**Crystals of two elements: computed maximum zone-centre phonon frequency without LO shift, minimum optical phonon frequency and mean nearest-neighbour distance**

Collected here are the maximum zone-centre phonon frequency without LO shift, minimum optical phonon frequency and mean nearest-neighbour distance of 11 crystals of two elements, as obtained from LDA calculations in GPAW 26.7.0.

```
crystal             max. phonon at Γ, no LO shift (cm⁻¹)  min. optical phonon at Γ (cm⁻¹)  mean nearest-neighbour distance (Å)
GaP (P6_3/mmc)                                    468.31                          −131.61                               2.2473
CuI (P4/nmm)                                      169.08                            14.65                               2.6045
SiGe3 (C2/m)                                      468.92                            61.32                               2.3954
YAu3 (Cu3Au type)                                 154.83                            63.56                               3.0016
LuAu2 (I4/mmm)                                    138.93                            94.29                               2.9072
AlAg (I4_1/amd)                                   274.42                           104.73                               2.7834
Al3Rh (Cu3Au type)                                370.40                           137.65                               2.7000
TaP (I4_1md)                                      414.98                           145.85                               2.4957
CaGe2 (CdI2 type)                                 236.98                           162.99                               2.6622
TaB2 (P6/mmm)                                     826.55                           417.25                               1.9812
TaC (WC type)                                     528.83                           516.94                               2.2406
```

With 3.0016 Å, YAu3 shows the largest mean nearest-neighbour distance of the set, whereas TaB2, at 1.9812 Å, shows the smallest mean nearest-neighbour distance. Where the mean nearest-neighbour distance is larger, the maximum zone-centre phonon frequency without LO shift is mostly lower. An exception to the tendency is found in AlAg and CuI, where the mean nearest-neighbour distance is larger for AlAg (2.7834 Å versus 2.6045 Å) while the maximum zone-centre phonon frequency without LO shift of AlAg is higher (274.42 cm⁻¹ versus 169.08 cm⁻¹). The phonon frequencies are tabulated with imaginary values given as negative numbers, so a negative entry signals that the structure is not stable in this form.